**Crystals that contain oxygen: band gap, median optical transition energy and refractive index at 193 nm**

The table lists the band gap, median optical transition energy and refractive index at 193 nm of 12 crystals that contain oxygen, calculated with mBJ in VASP 6.6.1. The calculations used crystal structures that had been relaxed beforehand with HSE06. The mean atomic mass in the table is not a calculated result but follows directly from the formula.

| crystal | band gap (eV) | median optical transition energy (eV) | refractive index at 193 nm | mean atomic mass (u) |
|---|---|---|---|---|
| GeCO4 (I-4) | 7.5 | 14.7 | 1.716 | 24.8 |
| Sc2Ge2O7 (C2/m) | 5.8 | 10.1 | 2.422 | 31.6 |
| Ta2O5 (C2/m) | 4.6 | 9.4 | 2.034 | 63.1 |
| Mg5ZnO6 (P-6m2) | 4.6 | 13.2 | 1.733 | 23.6 |
| LaAlO3 (cubic perovskite) | 4.2 | 9.7 | 2.308 | 42.8 |
| SrSnO3 (I4/mcm) | 3.5 | 10.7 | 2.059 | 50.9 |
| Rb2KNb3O9 (P3m1) | 3.5 | 7.5 | 1.054 | 42.2 |
| PbTiO3 (P4mm) | 2.6 | 7.1 | 2.650 | 60.6 |
| HfGeO3 (cubic perovskite) | 2.4 | 5.5 | 1.506 | 59.8 |
| ZrGeO3 (cubic perovskite) | 2.3 | 5.5 | 1.559 | 42.4 |
| LaYO3 (cubic perovskite) | 1.8 | 6.4 | 1.662 | 55.2 |
| Ti2SnPbO6 (I4mm) | 1.7 | 6.9 | 2.816 | 51.8 |

- Crystals with a larger band gap mostly have a higher median optical transition energy as well.
- Ta2O5 and SrSnO3 break the pattern. The band gap is 4.6 eV for Ta2O5 and 3.5 eV for SrSnO3, yet the median optical transition energy of Ta2O5, 9.4 eV, is lower than the 10.7 eV of SrSnO3.
- Another exception is found for HfGeO3. With 2.4 eV, its band gap is larger than the 1.7 eV of Ti2SnPbO6, but its median optical transition energy (5.5 eV) is lower than that of Ti2SnPbO6 (6.9 eV).